**Films with (11-20) faces that contain silicon: density of states near the Fermi level and work function**

The table below gives the density of states near the Fermi level and work function of 10 films with (11-20) faces that contain silicon, calculated with r2SCAN in VASP. The calculations used crystal structures that had previously been relaxed with PBE.

<table>
<tr><th>crystal</th><th>crystal structure</th><th>film</th><th>DOS within 0.2 eV of the Fermi level (states/eV per atom)</th><th>work function (eV)</th></tr>
<tr><td>BaSi2(11-20)</td><td>CdI2 type</td><td>8.2 Å</td><td>0.316</td><td>3.1</td></tr>
<tr><td>Ba2Ca3Al5Si5(11-20)</td><td>–</td><td>10 Å, Ba at the surface</td><td>0.384</td><td>3.1</td></tr>
<tr><td>Sr2Ca3Al5Si5(11-20)</td><td>–</td><td>10 Å, Sr at the surface</td><td>0.385</td><td>3.7</td></tr>
<tr><td>Y3Ga4Si2(11-20)</td><td>–</td><td>13 Å, Si at the surface</td><td>0.424</td><td>4.1</td></tr>
<tr><td>TaAlSiC(11-20)</td><td>R3m</td><td>7.6 Å</td><td>0.191</td><td>4.1</td></tr>
<tr><td>CaAlSi(11-20)</td><td>–</td><td>10 Å, Ca at the surface</td><td>0.410</td><td>4.2</td></tr>
<tr><td>Ca3Mg2Al5Si5(11-20)</td><td>–</td><td>10 Å, Mg at the surface</td><td>0.427</td><td>4.6</td></tr>
<tr><td>WSiC2(11-20)</td><td>R3m</td><td>4.7 Å</td><td>0.426</td><td>4.6</td></tr>
<tr><td>PdRuSi4(11-20)</td><td>R-3m</td><td>6.1 Å</td><td>0.423</td><td>4.7</td></tr>
<tr><td>Ni2PtSi6(11-20)</td><td>P-3m1</td><td>5.9 Å</td><td>0.495</td><td>5.0</td></tr>
</table>

There is a general tendency for the density of states near the Fermi level to be higher where the work function is larger. For TaAlSiC(11-20) and Ba2Ca3Al5Si5(11-20) the tendency is reversed. The work function is 4.1 eV for TaAlSiC(11-20) and 3.1 eV for Ba2Ca3Al5Si5(11-20), while the density of states near the Fermi level is 0.191 states/eV per atom and 0.384 states/eV per atom, so that the density of states near the Fermi level of TaAlSiC(11-20) is lower despite its larger work function.